Maximum shift of a host atom, outward shift of the neighbours and density of states near the Fermi level of point defects in crystals that contain tellurium

This table lists the maximum shift of a host atom, outward shift of the neighbours and density of states near the Fermi level of 9 point defects in crystals that contain tellurium. We calculate all values with PBE+D3(BJ) in the unnamed plane-wave code.

| crystal | crystal structure | defect | max. shift of a host atom (Å) | mean outward shift of neighbours (Å) | DOS within 0.4 eV of the Fermi level (states/eV per atom) |
|---|---|---|---|---|---|
| ZrTeSe | P3m1 | Te vacancy, cell of 26 atoms | 0.277 | 0.271 | 0.378 |
| PtTe2 | CdI2 type | Te-on-Pt antisite, cell of 27 atoms | 0.231 | 0.231 | 0.430 |
| ZrTi2SnTe8 | P2/m | Te-on-Ti antisite, cell of 24 atoms | 0.241 | 0.204 | 0.510 |
| PtTeS | P-3m1 | S-on-Pt antisite (next to 6 S), cell of 24 atoms | 0.403 | 0.174 | 0.365 |
| WTe2 | Pmn2_1 | Te vacancy (site 1 of 4), cell of 23 atoms | 0.295 | 0.127 | 0.339 |
| VGaTe4 | P2/m | Te vacancy (next to 2 Ga and 1 V), cell of 23 atoms | 0.245 | 0.056 | 0.557 |
| TiMoTe2Se2 | P3m1 | Se-on-Te antisite (next to 3 Mo), cell of 24 atoms | 0.041 | −0.041 | 0.456 |
| PtSnTe4 | P2/m | Sn vacancy, cell of 23 atoms | 0.232 | −0.089 | 0.435 |
| BaZrTe6 | Amm2 | Te vacancy (site 1 of 6), cell of 31 atoms | 0.283 | −0.122 | 0.386 |

The density of states near the Fermi level and the maximum shift of a host atom tend to move in opposite directions: a higher density of states near the Fermi level usually comes with a smaller maximum shift of a host atom. The Te vacancy in VGaTe4 and the Te-on-Pt antisite in PtTe2 run against this tendency: the Te vacancy in VGaTe4 has the higher density of states near the Fermi level (0.557 states/eV per atom against 0.430 states/eV per atom), yet its maximum shift of a host atom is larger (0.245 Å against 0.231 Å). The table's largest maximum shift of a host atom belongs to the S-on-Pt antisite in PtTeS (0.403 Å), its smallest to the Se-on-Te antisite in TiMoTe2Se2 (0.041 Å).